The following table contains calculated values of formation energy, effective electron mass, minimum direct gap and volume per atom for 15 crystals of space group Cmmm. The calculations were carried out in VASP with PBEsol.

```
crystal     formation energy (eV/atom)  electron mass (mₑ)  minimum direct gap (eV)  volume per atom (Å³)
Ca3ZnF8                         -3.489                0.59                     5.56                 14.63
Sr3Zr2HfO9                      -3.398                0.48                     3.68                 14.00
La2LuTaO7                       -3.350                0.55                     2.87                 14.29
ZrHf2SiO8                       -3.299                0.94                     2.61                 11.22
Hf3SnO8                         -3.088                0.66                     2.09                 10.66
Y2PF3                           -2.936                0.92                     0.92                 23.42
MgTa2O6                         -2.906                0.91                     2.49                 11.47
Ca3Ti2SnO9                      -2.871                1.21                     2.73                 11.95
K3TaNb2O9                       -2.681                0.39                     1.97                 12.68
Li3TaNb2O9                      -2.572                0.40                     2.05                 12.14
Ti3PbO8                         -2.546                0.45                     0.94                 11.24
RbKAl2Cl8                       -1.664                0.48                     3.67                 25.87
WTeO6                           -1.548                0.39                     1.06                 14.77
YScGaN3                         -1.237                0.22                     0.50                 11.93
TlBiBr4                         -0.860                0.37                     1.19                 38.81
```

The largest effective electron mass in the table is found for Ca3Ti2SnO9 (1.21 mₑ), and the smallest effective electron mass for YScGaN3 (0.22 mₑ). As a rule, crystals with a larger effective electron mass are seen to have a lower formation energy, although there are exceptions. The trend does not hold everywhere. Compared with Sr3Zr2HfO9, Ca3Ti2SnO9 has a larger effective electron mass (1.21 mₑ against 0.48 mₑ), but its formation energy is higher (-2.871 eV/atom against -3.398 eV/atom).